Here you will find 8 crystals that contain samarium, each with its degree of spin polarisation near the Fermi level, density of states near the Fermi level and net spin moment per atom. None of these values are measured. They come from r2SCAN calculations run in VASP. The crystal structures were relaxed beforehand with a different method, PBEsol.

```
crystal            degree of spin polarisation (%)  DOS within 0.2 eV of the Fermi level (states/eV per atom)  net moment per atom (μB)
SmCd (CsCl type)                                85                                                      3.569                      2.96
SmMn2AlAs (I4mm)                                36                                                      1.411                      2.21
SmFeNiSn2 (I-4m2)                               37                                                      1.284                      1.66
SmSbTe (P4/nmm)                                 68                                                      1.244                      1.74
Sm2TeO2 (I4/mmm)                                91                                                      1.180                      2.00
SmO (rock salt)                                 86                                                      1.140                      2.91
SmInRh2Bi (I4mm)                                62                                                      1.119                      1.19
LaSmCl6 (P-6)                                  100                                                      0.677                      0.63
```

SmCd has the largest net spin moment per atom in the table, at 2.96 μB. The smallest net spin moment per atom belongs to LaSmCl6, at 0.63 μB. As a rule, the density of states near the Fermi level is higher where the net spin moment per atom is larger. This is a tendency, not a strict law. SmO and SmFeNiSn2 go against this tendency. SmO has the larger net spin moment per atom of the two (2.91 μB against 1.66 μB), yet its density of states near the Fermi level (1.140 states/eV per atom) is lower than that of SmFeNiSn2 (1.284 states/eV per atom). SmCd (2.96 μB) and SmO (2.91 μB) are close in net spin moment per atom, but their densities of states near the Fermi level differ clearly, at 3.569 states/eV per atom and 1.140 states/eV per atom.